### Data on formation energy and maximum atomic spin moment for crystals that contain oxygen

Calculations with PBE in GPAW gave the formation energy and maximum atomic spin moment shown here for 16 crystals that contain oxygen. The mean atomic mass follows directly from the formula of each crystal and is not a result of the calculations.

| crystal | structure | mean atomic mass (u) | formation energy (eV/atom) | max. spin moment of an atom (μB) |
|---|---|---|---|---|
| BiFeO3 | R3m | 62.56 | −1.18 | 3.71 |
| CaMgFe4O8 | R3m | 29.70 | −1.62 | 3.49 |
| Na2MnO3 | C2/m | 24.82 | −1.69 | 2.78 |
| MnPbO4 | Cmmm | 54.36 | −1.13 | 2.76 |
| BaMnO3 | P6_3/mmc | 48.05 | −2.21 | 2.68 |
| CoNiC2O6 | R-3 | 23.76 | −1.11 | 2.52 |
| Sr2VSbO6 | P4/mmm | 44.39 | −2.27 | 1.73 |
| Sr2NbVO6 | P4/mmm | 41.51 | −2.81 | 1.49 |
| Ti2VWO8 | Pmmm | 38.21 | −2.51 | 1.25 |
| TiVO4 | P-42_1m | 27.13 | −2.62 | 0.95 |
| AlRuBi2O6 | I4/m | 64.20 | −1.37 | 0.79 |
| Sr2VSbO6 | Pm | 44.39 | −2.27 | 0.68 |
| CsTiSeO | Pmm2 | 68.94 | −1.52 | 0.68 |
| MgZn3Cu2O6 | R3 | 36.96 | −1.23 | 0.60 |
| La3TiAl2O9 | P-3m1 | 44.17 | −3.18 | 0.56 |
| Cr2SO9 | Cmmm | 23.34 | −0.87 | 0.30 |

Cr2SO9 has the smallest maximum atomic spin moment in the table, at 0.30 μB. The largest maximum atomic spin moment, 3.71 μB, is found for BiFeO3. In this set, the formation energy shows no clear dependence on the maximum atomic spin moment.